Crystals that contain yttrium: band gaps

For this exercise, 10 crystals that contain yttrium were calculated with PBE in ABINIT, and the table gives their band gaps. The structures were not relaxed with the same method: that step was done earlier with PBEsol. The mean atomic mass is not a result of the calculations. It follows directly from the chemical formula. With PBE, calculated band gaps usually fall below the measured values.

| crystal | structure | mean atomic mass (u) | band gap (eV) |
|---|---|---|---|
| YP2 | P6/mmm | 50.28 | 0.0 |
| Y3GaN4 | P-43m | 49.06 | 0.4 |
| Y4Se3 | R-3m | 84.65 | 0.0 |
| SrYIr4C4 | F222 | 99.34 | 0.0 |
| YNbO4 | P2_1 | 40.97 | 2.6 |
| YSc2InN4 | P2/m | 43.71 | 0.8 |
| Ba3Y2S6 | I4/mmm | 71.11 | 1.7 |
| KYHf2Se6 | Amm2 | 95.88 | 0.3 |
| YScGaAu | P-43m | 100.14 | 0.0 |
| YNbO4 | C2/c | 40.97 | 3.6 |

Crystals with a higher mean atomic mass mostly have a smaller band gap. A case that runs against it is KYHf2Se6, whose mean atomic mass of 95.88 u exceeds the 50.28 u of YP2, while its band gap of 0.3 eV is larger than the value for YP2, 0.0 eV. Likewise, Ba3Y2S6 and Y3GaN4 do not follow the tendency. For Ba3Y2S6 we find a mean atomic mass of 71.11 u and a band gap of 1.7 eV, for Y3GaN4 a mean atomic mass of 49.06 u and a band gap of 0.4 eV. So Ba3Y2S6 has the higher mean atomic mass, while its band gap is larger.